### Band gap and bulk modulus across crystals that contain sulfur

Here are 6 crystals that contain sulfur. Their band gap and bulk modulus were calculated with r2SCAN in the unnamed plane-wave code. Mean atomic masses are from the formulas, not from the runs.

| crystal | band gap (eV) | bulk modulus (GPa) | mean atomic mass (u) |
|---|---|---|---|
| CdS (Fm-3m) | 0.75 | 82.5 | 72.23 |
| Rb2S (antifluorite) | 2.36 | 17.5 | 67.67 |
| CuInS2 (chalcopyrite) | 0.36 | 73.6 | 60.62 |
| Ga2S3 (Imm2) | 1.95 | 35.9 | 47.13 |
| GeS2 (I-42d) | 2.96 | 22.5 | 45.58 |
| MnS (F-43m) | 0.75 | 65.9 | 43.50 |

Crystals with a higher bulk modulus mostly have a smaller band gap. One exception is CdS. Its bulk modulus is higher than that of CuInS2 (82.5 GPa vs 73.6 GPa), but its band gap is larger (0.75 eV vs 0.36 eV). The largest band gap belongs to GeS2 (2.96 eV) and the smallest to CuInS2 (0.36 eV).